## Electron affinity, minimum direct gap and ionisation energy in films that contain bromine

Values of electron affinity, minimum direct gap and ionisation energy are given for 8 films that contain bromine. All were obtained from SCAN calculations performed with VASP. The structures used here had been relaxed previously with a separate method, PBE.

| crystal | crystal structure | film | electron affinity (eV) | minimum direct gap (eV) | ionisation energy (eV) |
|---|---|---|---|---|---|
| BaBrCl(100) | P4/nmm | 12.3 Å | 2.4 | 5.25 | 7.62 |
| KBrO3(11-20) | R3m | 6.0 Å | 2.0 | 5.09 | 7.12 |
| NaBr(110) | rock salt | 8.5 Å | 2.0 | 4.39 | 6.39 |
| CsLiBr2(100) | P4/nmm | 15.7 Å | 1.4 | 4.94 | 6.26 |
| RbKIBr(110) | P4/mmm | 14.1 Å | 1.5 | 4.60 | 6.05 |
| CsKBr2(11-20) | R-3m | 7.5 Å | 1.3 | 4.23 | 5.51 |
| ZnCdBrN(11-20) | R3m | 6.9 Å | 4.7 | 0.75 | 5.43 |
| Mg2PBr(11-20) | R3m | 12.7 Å | 3.9 | 1.39 | 5.31 |

The ionisation energy and the minimum direct gap tend to increase together across the table. Although NaBr(110) has a higher ionisation energy than CsLiBr2(100) (6.39 eV and 6.26 eV), its minimum direct gap of 4.39 eV is smaller than the 4.94 eV of CsLiBr2(100). CsKBr2(11-20) and ZnCdBrN(11-20) differ little in ionisation energy, 5.51 eV compared with 5.43 eV, but considerably in minimum direct gap, 4.23 eV compared with 0.75 eV.